The table below gives the mean nearest-neighbour distance and effective electron mass of 18 crystals of three elements, calculated with PBE in CP2K 2026.2.

| crystal | structure | mean nearest-neighbour distance (Å) | electron mass (mₑ) |
|---|---|---|---|
| ZnSiN2 | P3m1 | 1.7923 | 0.243 |
| AlGaO3 | R-3c | 1.8672 | 0.301 |
| TiSi5C6 | P31m | 1.8991 | 0.652 |
| LiGaO2 | P4/mmm | 1.9325 | 0.129 |
| Al2InN3 | Cm | 1.9432 | 0.222 |
| ZrGeO4 | I-4m2 | 1.9649 | 0.618 |
| SiPbC2 | R3m | 1.9787 | 0.277 |
| ScGaN2 | P3m1 | 2.0106 | 0.207 |
| AlBiO3 | R-3c | 2.0328 | 0.432 |
| GaBP2 | P-4m2 | 2.1216 | 0.256 |
| Ca3ZnF8 | Cmmm | 2.1687 | 0.616 |
| CaSnO3 | cubic perovskite | 2.2080 | 0.174 |
| Zr7P4O8 | P-1 | 2.2095 | 1.154 |
| KMgF3 | cubic perovskite | 2.2108 | 0.521 |
| Ga3AsP2 | Imm2 | 2.4047 | 0.064 |
| TiPtGe | half-Heusler | 2.5972 | 0.558 |
| Ba2SnS4 | Ama2 | 2.6238 | 0.458 |
| BaClF | P4/nmm | 2.8711 | 0.573 |

No clear trend links the mean nearest-neighbour distance to the effective electron mass in the data shown. The 5 crystals that contain gallium have a mean effective electron mass of 0.191 mₑ, while the others have a mean of 0.500 mₑ. Of all entries, Ga3AsP2 shows the smallest effective electron mass, 0.064 mₑ, while Zr7P4O8 shows the largest, 1.154 mₑ. The mean nearest-neighbour distance of Ca3ZnF8, 2.1687 Å, is close to the 2.2080 Å of CaSnO3. Their values of the effective electron mass are well apart, 0.616 mₑ and 0.174 mₑ.